### Point defects in crystals that contain oxygen compared by outward shift of the neighbours and gap between filled and empty levels

Below are 9 point defects in crystals that contain oxygen with their outward shift of the neighbours and gap between filled and empty levels, all calculated with PBEsol using VASP 6.6.1.

```
crystal     crystal structure                                                                        defect  mean outward shift of neighbours (Å)  gap between filled and empty levels (eV)
SiO2                       C2                                     O vacancy (site 3 of 5), cell of 23 atoms                                  -0.2                                       4.8
WMoO6                    P4mm                                            Mo-on-W antisite, cell of 32 atoms                                   0.0                                       0.1
MgVCrO4                  Imma                                                  Mg vacancy, cell of 27 atoms                                   0.1                                       0.0
Mg2GeO4                  Imma                                    Mg vacancy (site 1 of 3), cell of 27 atoms                                   0.1                                       0.0
CeO2                 fluorite                                                  Ce vacancy, cell of 23 atoms                                   0.1                                       0.0
SnSiO4                   Cmmm  Sn-on-Si antisite, +1.5% biaxial strain in the (010) plane, cell of 24 atoms                                   0.2                                       1.9
LaScO3                   Pnma                                           La-on-Sc antisite, cell of 40 atoms                                   0.2                                       3.8
Mg2Zn2CdO5                 Cm                                    Mg vacancy (site 2 of 2), cell of 29 atoms                                   0.2                                       0.0
ZrHf2TiO8                  Pm                                    Hf vacancy (site 1 of 2), cell of 23 atoms                                   0.2                                       2.7
```

In this table, gap between filled and empty levels and outward shift of the neighbours show no clear relation. For the 3 crystals that contain magnesium, the mean gap between filled and empty levels is 0.0 eV. For the rest it is 2.2 eV.